Selected crystals that contain oxygen: calculated mean nearest-neighbour distance, Young's modulus and transverse speed of sound

The 10 crystals that contain oxygen below are listed with their mean nearest-neighbour distance, Young's modulus and transverse speed of sound, computed by PBEsol in VASP.

```json
[
  {"crystal": "Al3GaO6", "structure": "R3", "mean nearest-neighbour distance (Å)": 1.87, "Young's modulus (GPa)": 342.17, "transverse speed of sound (km/s)": 5.42},
  {"crystal": "SnO2", "structure": "Pa-3", "mean nearest-neighbour distance (Å)": 2.09, "Young's modulus (GPa)": 271.03, "transverse speed of sound (km/s)": 3.76},
  {"crystal": "ScAlO3", "structure": "R-3", "mean nearest-neighbour distance (Å)": 1.96, "Young's modulus (GPa)": 253.46, "transverse speed of sound (km/s)": 4.98},
  {"crystal": "Cd2GeSnO6", "structure": "R3", "mean nearest-neighbour distance (Å)": 1.99, "Young's modulus (GPa)": 206.64, "transverse speed of sound (km/s)": 3.27},
  {"crystal": "TaInO4", "structure": "P2/c", "mean nearest-neighbour distance (Å)": 1.97, "Young's modulus (GPa)": 189.52, "transverse speed of sound (km/s)": 2.95},
  {"crystal": "Y2GaInO6", "structure": "R3", "mean nearest-neighbour distance (Å)": 2.08, "Young's modulus (GPa)": 168.62, "transverse speed of sound (km/s)": 3.26},
  {"crystal": "Ca2PdO3", "structure": "Immm", "mean nearest-neighbour distance (Å)": 2.07, "Young's modulus (GPa)": 166.98, "transverse speed of sound (km/s)": 3.61},
  {"crystal": "K2SrNb2O7", "structure": "I4/mmm", "mean nearest-neighbour distance (Å)": 2.14, "Young's modulus (GPa)": 146.49, "transverse speed of sound (km/s)": 3.59},
  {"crystal": "TlBiO3", "structure": "cubic perovskite", "mean nearest-neighbour distance (Å)": 2.30, "Young's modulus (GPa)": 145.47, "transverse speed of sound (km/s)": 2.38},
  {"crystal": "ScInCu2O4", "structure": "P-3m1", "mean nearest-neighbour distance (Å)": 1.90, "Young's modulus (GPa)": 113.56, "transverse speed of sound (km/s)": 2.74}
]
```

Crystals with a higher Young's modulus tend to have a higher transverse speed of sound. A deviation: TaInO4 has Young's modulus 189.52 GPa and transverse speed of sound 2.95 km/s, while K2SrNb2O7 has Young's modulus 146.49 GPa and transverse speed of sound 3.59 km/s. Although the Young's modulus of TaInO4 is higher, its transverse speed of sound is lower. A further exception is Cd2GeSnO6. Its Young's modulus of 206.64 GPa is higher than the 166.98 GPa of Ca2PdO3, yet its transverse speed of sound of 3.27 km/s is lower than the 3.61 km/s of Ca2PdO3. Averaged over the 3 crystals that contain indium, the Young's modulus is 157.23 GPa. The average over the others is 218.89 GPa. Of the crystals listed, Al3GaO6 has the highest Young's modulus (342.17 GPa) and ScInCu2O4 the lowest (113.56 GPa).